# Defect formation energy, maximum shift of a host atom and outward shift of the neighbours computed for selenium vacancies

I calculated the defect formation energy, maximum shift of a host atom and outward shift of the neighbours of 19 selenium vacancies with PET-MAD-S 1.6, using UPET 0.3.1, and the values are collected in the table below.

| crystal | crystal structure | defect | defect formation energy (eV) | max. shift of a host atom (Å) | mean outward shift of neighbours (Å) |
|---|---|---|---|---|---|
| ZnHg4Se5 | R3m | Se vacancy (site 2 of 5), cell of 29 atoms | 1.6 | 2.0 | −0.22 |
| ZnCd2TeSe2 | P3m1 | Se vacancy (next to 3 Cd and 1 Zn), cell of 23 atoms | 3.3 | 1.1 | −0.11 |
| Zn5TeSe3S | Imm2 | Se vacancy (site 2 of 3), cell of 29 atoms | 4.1 | 0.8 | −0.14 |
| CdHgSeS | R3m | Se vacancy, cell of 27 atoms | 1.4 | 0.8 | −0.39 |
| TaSeS | – | Se vacancy, sheet, cell of 35 atoms | 2.4 | 0.8 | 0.29 |
| Cd2SeS | P3m1 | Se vacancy (site 3 of 3), cell of 35 atoms | 3.0 | 0.6 | −0.55 |
| TaSe2 | – | Se vacancy, sheet, cell of 35 atoms | 1.9 | 0.5 | 0.45 |
| Cu3Se2 | P-42_1m | Se vacancy, cell of 29 atoms | 1.7 | 0.5 | 0.24 |
| Zr4HfSe10 | R-3m | Se vacancy (site 2 of 5), cell of 44 atoms | 0.3 | 0.5 | 0.04 |
| MgSn2Pb2Se5 | Imm2 | Se vacancy (next to 4 Pb and 2 Sn), cell of 29 atoms | 2.5 | 0.4 | −0.17 |
| Hf3Se2S4 | – | Se vacancy (site 2 of 2), sheet, cell of 26 atoms | 3.0 | 0.3 | 0.32 |
| SnPb4Se5 | R-3m | Se vacancy (site 1 of 3), cell of 29 atoms | 2.5 | 0.3 | −0.04 |
| SnPb5Se2S4 | Cmmm | Se vacancy (site 1 of 2), cell of 23 atoms | 2.6 | 0.2 | −0.15 |
| Ti3Se4 | P6_3/m | Se vacancy (4-fold site), cell of 27 atoms | 4.0 | 0.2 | 0.12 |
| BiSb3Te2Se4 | – | Se vacancy (site 3 of 4), sheet, cell of 19 atoms | 1.5 | 0.2 | −0.07 |
| YSe | I4/mmm | Se vacancy, −2% biaxial strain in the (001) plane, cell of 31 atoms | −0.4 | 0.2 | −0.15 |
| TaMoSe4 | – | Se vacancy (next to 2 Mo and 1 Ta), sheet, cell of 35 atoms | 3.1 | 0.1 | 0.05 |
| PbSe | rock salt | Se vacancy, cell of 31 atoms | 2.9 | 0.1 | −0.09 |
| HfSiSe | P4/nmm | Se vacancy, −1% biaxial strain in the (001) plane, cell of 23 atoms | 4.0 | 0.1 | −0.01 |

- In this table, maximum shift of a host atom does not follow outward shift of the neighbours in any consistent direction.
- Of all the crystals here, the Se vacancy in TaSe2 has the largest outward shift of the neighbours, 0.45 Å, and the Se vacancy in Cd2SeS the smallest outward shift of the neighbours, −0.55 Å.
- If I take only the 3 crystals that contain cadmium, the outward shift of the neighbours averages −0.35 Å. The others average 0.03 Å.